The band gaps of 8 crystals that contain aluminium follow. They were calculated with VASP 6.6.1, using r2SCAN. Before these calculations, the structures were relaxed with PBEsol. The mean atomic mass is taken directly from the formula.

| crystal | structure | band gap (eV) | mean atomic mass (u) |
|---|---|---|---|
| YAl5N6 | P2/m | 2.421 | 26 |
| Al2GaBSb4 | P3m1 | 0.000 | 78 |
| AlBiO3 | P4mm | 2.316 | 57 |
| AlSb | R-3m | 0.000 | 74 |
| Al4Sb3P | P-43m | 1.195 | 63 |
| La3Mn3Al2C2 | P-4m2 | 0.000 | 66 |
| Zr2AlP | Pmn2_1 | 0.000 | 60 |
| Sc2Al2InN5 | I4/mmm | 1.204 | 33 |

- The band gap and the mean atomic mass tend to move in opposite directions. A larger band gap usually comes with a lower mean atomic mass.
- An exception: AlBiO3 has a larger band gap than Sc2Al2InN5 (2.316 eV against 1.204 eV). Its mean atomic mass is higher all the same (57 u against 33 u).
- The band gap is almost equal for Al4Sb3P (1.195 eV) and Sc2Al2InN5 (1.204 eV). The mean atomic mass is not: 63 u against 33 u.